Minimum direct gap and electron affinity in a set of films that contain oxygen

The minimum direct gap and electron affinity shown below were not measured but calculated, with HSE06 in the unnamed plane-wave code, for 8 films that contain oxygen.

```
crystal          crystal structure    film  minimum direct gap (eV)  electron affinity (eV)
Ba4P2O(110)                   Cmce  13.0 Å                     1.44                     1.2
Y2ZnNiO6(11-20)                R-3  10.9 Å                     2.16                     5.2
SrNiO3(10-10)               P6_3mc   4.6 Å                     3.35                     2.1
TeO2(100)                 P4_12_12   7.3 Å                     4.29                     2.3
MgTiO3(11-20)                  R3c  10.1 Å                     4.57                     3.5
TaGaO4(001)                   P2/c   7.4 Å                     4.65                     3.2
LaNbO4(110)                   C2/c   4.9 Å                     5.77                     2.1
CaWO4(101)                  I4_1/a   4.7 Å                     6.61                     1.7
```

Of all the crystals listed, Y2ZnNiO6(11-20) has the largest electron affinity (5.2 eV) and Ba4P2O(110) the smallest (1.2 eV). Sorting the table by electron affinity leaves the values of minimum direct gap in no recognisable order, so the two appear unrelated in this set.